The table below lists formation energy, lattice parameter a and minimum direct gap for 10 crystals of space group P3m1, all calculated with r2SCAN+D4 in the unnamed plane-wave code.

| crystal | formation energy (eV/atom) | a (Å) | minimum direct gap (eV) |
|---|---|---|---|
| GaIn2N3 | −0.26 | 3.405 | 0.278 |
| Cd5HgTe4Se2 | −0.53 | 4.521 | 0.434 |
| AlIn2AsP2 | −0.45 | 4.103 | 1.169 |
| Ga3InSe4 | −0.66 | 3.820 | 1.174 |
| Ga5InN6 | −0.58 | 3.227 | 1.222 |
| Ga4Se3S | −0.71 | 3.714 | 1.571 |
| AlGa2AsP2 | −0.56 | 3.898 | 1.812 |
| Al2GaAs2P | −0.59 | 3.952 | 1.937 |
| GaAlP2 | −0.62 | 3.841 | 2.095 |
| Al4Se3S | −0.87 | 3.700 | 2.736 |

At one end of the minimum direct gap range we find Al4Se3S with 2.736 eV, and at the other end GaIn2N3 with 0.278 eV. The formation energy and the minimum direct gap tend to move in opposite directions: where the formation energy is higher, the minimum direct gap is mostly smaller. The tendency does not hold for AlGa2AsP2 compared with Ga3InSe4. Although the formation energy of AlGa2AsP2 is higher, at −0.56 eV/atom against −0.66 eV/atom, its minimum direct gap of 1.812 eV is larger than the 1.174 eV of Ga3InSe4.

A word of caution: some of these crystals exist only on paper. Calculations of this kind don't show whether all of them can be made.